## Calculated Poisson's ratio, volume per atom and lattice parameter c of crystals of space group I-42m that contain sulfur

The following table gives calculated values for 13 crystals of space group I-42m that contain sulfur: the Poisson's ratio, volume per atom and lattice parameter c, obtained with PET-OMat-S in UPET 0.3.1.

| crystal | Poisson's ratio | volume per atom (Å³) | c (Å) |
|---|---|---|---|
| Na2FeSnS4 | 0.39 | 25.3 | 13.1838 |
| MgCd2HgS4 | 0.35 | 25.5 | 11.8066 |
| InCd2CuS4 | 0.34 | 23.8 | 11.5807 |
| AlAgHg2S4 | 0.35 | 24.2 | 11.2415 |
| Mg2InCuS4 | 0.33 | 22.4 | 11.2063 |
| AlCd2AgS4 | 0.36 | 23.8 | 11.1484 |
| Zn2InCuS4 | 0.31 | 20.9 | 11.0351 |
| Mg2AlCuS4 | 0.33 | 20.8 | 10.9481 |
| LiAg2PS4 | 0.35 | 21.6 | 10.8848 |
| Zn2AlAgS4 | 0.32 | 20.9 | 10.7224 |
| NaAlHg2S4 | 0.37 | 25.0 | 10.6128 |
| MgCu2SiS4 | 0.33 | 18.9 | 10.3174 |
| NaAg2PS4 | 0.33 | 22.9 | 9.6193 |

As a tendency, a larger volume per atom goes with a higher Poisson's ratio. A few crystals may depart from it. Compare Zn2InCuS4 with MgCu2SiS4: the volume per atom is larger for Zn2InCuS4 (20.9 Å³) than for MgCu2SiS4 (18.9 Å³), while the Poisson's ratio of Zn2InCuS4 (0.31) is lower than that of MgCu2SiS4 (0.33). This is an exception to the tendency. If we take only the 3 crystals that contain sodium, the mean Poisson's ratio is 0.36. The crystals outside this group give a mean of 0.34. Calculations of this kind do not show whether all of these crystals can be made, and some of them exist only on paper.